# Crystals of space group Amm2 that contain carbon: longitudinal speed of sound and density

I run PET-OMAD-S calculations in UPET 0.3.1 for 9 crystals of space group Amm2 that contain carbon, and the table shows the resulting longitudinal speed of sound and density.

```
crystal,longitudinal speed of sound (km/s),density (g/cm³)
Si7C,8.45,2.512
ZrSi3C4,8.61,3.930
Sc3ZrB2C4,7.68,4.265
V6BC3,9.28,6.476
Nb3B2C,7.32,7.259
Mo3B2C,7.38,8.258
TaNb4CN4,7.50,9.563
ZrHf3CN3,6.18,12.090
Ta5NbC3N3,6.18,12.821
```

Crystals with a higher longitudinal speed of sound mostly have a lower density, though not without exception. Compare V6BC3 with Si7C. The longitudinal speed of sound is 9.28 km/s for V6BC3 and 8.45 km/s for Si7C. The density is 6.476 g/cm³ and 2.512 g/cm³. So V6BC3 has the higher longitudinal speed of sound and yet the higher density.